## Table of lattice parameter c, formation energy, density and mean nearest-neighbour distance for crystals of the WC type

Here you find 8 crystals of the WC type with their lattice parameter c, formation energy, density and mean nearest-neighbour distance, each calculated with MACE-MPA-0 in MACE.

```
crystal	c (Å)	formation energy (eV/atom)	density (g/cm³)	mean nearest-neighbour distance (Å)
CrN	2.581	-0.4549	6.9	2.012
VN	2.642	-0.9925	6.2	2.073
AlNi	3.804	-0.4483	5.7	2.477
TiP	3.244	-1.0786	4.2	2.514
RhRu	4.319	0.0312	12.2	2.673
HfCr	4.249	0.4241	10.8	2.777
AgAu	4.821	-0.0394	14.1	2.933
AgSn	4.654	0.0658	8.3	3.027
```

Of all entries, AgAu shows the highest density (14.1 g/cm³) and TiP the lowest (4.2 g/cm³). You can see a tendency for the formation energy to be higher where the density is higher. AgAu and HfCr go against the tendency. The density of AgAu is higher (14.1 g/cm³, compared with 10.8 g/cm³), and still its formation energy is lower: -0.0394 eV/atom compared with 0.4241 eV/atom.